Calculated minimum direct gaps of crystals that contain oxygen

Calculations with optB86b-vdW in VASP 6.6.1 gave the minimum direct gaps shown here for 10 crystals that contain oxygen. All structures had been relaxed with PBE before these calculations. The mean atomic mass is not a calculated result. It follows from the chemical formula.

```json
[
  {"crystal": "Sr4HfO6", "structure": "R-3c", "mean atomic mass (u)": 57, "minimum direct gap (eV)": 3.8},
  {"crystal": "LaTiTaO6", "structure": "P312", "mean atomic mass (u)": 52, "minimum direct gap (eV)": 3.5},
  {"crystal": "BaSrHf2O6", "structure": "Fm-3m", "mean atomic mass (u)": 68, "minimum direct gap (eV)": 3.7},
  {"crystal": "BaSrZr2O6", "structure": "Fm-3m", "mean atomic mass (u)": 50, "minimum direct gap (eV)": 3.2},
  {"crystal": "LuScAl2O6", "structure": "P2_1/c", "mean atomic mass (u)": 37, "minimum direct gap (eV)": 3.1},
  {"crystal": "TiSi3O8", "structure": "P-4", "mean atomic mass (u)": 22, "minimum direct gap (eV)": 4.4},
  {"crystal": "Sr2SbPO6", "structure": "Fm-3m", "mean atomic mass (u)": 42, "minimum direct gap (eV)": 3.1},
  {"crystal": "Ga3InO6", "structure": "R-3", "mean atomic mass (u)": 42, "minimum direct gap (eV)": 1.9},
  {"crystal": "Mg4As2O9", "structure": "P-3c1", "mean atomic mass (u)": 26, "minimum direct gap (eV)": 3.2},
  {"crystal": "YScAl2O6", "structure": "P2_1/c", "mean atomic mass (u)": 28, "minimum direct gap (eV)": 3.3}
]
```

Of all entries, TiSi3O8 has the largest minimum direct gap, 4.4 eV, and Ga3InO6 the smallest minimum direct gap, 1.9 eV. Between mean atomic mass and minimum direct gap there is no evident correlation here.